Table of surface energy relative to the bulk and H2 and minimum direct gap, films with (110) faces

Below are 8 films with (110) faces with their surface energy relative to the bulk and H2 and minimum direct gap. Each value was computed in VASP 6.6.1 at the r2SCAN level.

```
crystal,crystal structure,film,surface energy against bulk and H2 (J/m²),minimum direct gap (eV)
SiC(110),zinc blende,"9.2 Å, H-capped",0.0,2.4
C(110),diamond,"7.5 Å, H-capped",-0.8,2.6
GeSn(110),zinc blende,"10.8 Å, H-capped",0.4,0.8
Si3Sn(110),C2/m,"11.6 Å, H-capped",0.3,2.1
Ge(110),Ia-3,"9.8 Å, H-capped",0.3,0.2
SiGe2Sn(110),I-42d,"8.4 Å, H-capped",0.3,1.4
SiGe(110),zinc blende,"3.9 Å, H-capped",0.2,2.4
Si(110),Ia-3,"7.0 Å, H-capped",0.0,1.4
```

Of all entries, GeSn(110) shows the highest surface energy relative to the bulk and H2, 0.4 J/m². At the other end is C(110), with -0.8 J/m². A larger minimum direct gap usually goes with a lower surface energy relative to the bulk and H2 in this table. Compare Si3Sn(110) and Si(110). Si3Sn(110) has the larger minimum direct gap, 2.1 eV against 1.4 eV. Its surface energy relative to the bulk and H2, 0.3 J/m², is still higher than the 0.0 J/m² of Si(110). Among the 4 crystals that contain germanium, the mean surface energy relative to the bulk and H2 is 0.3 J/m². Among the others it is -0.1 J/m².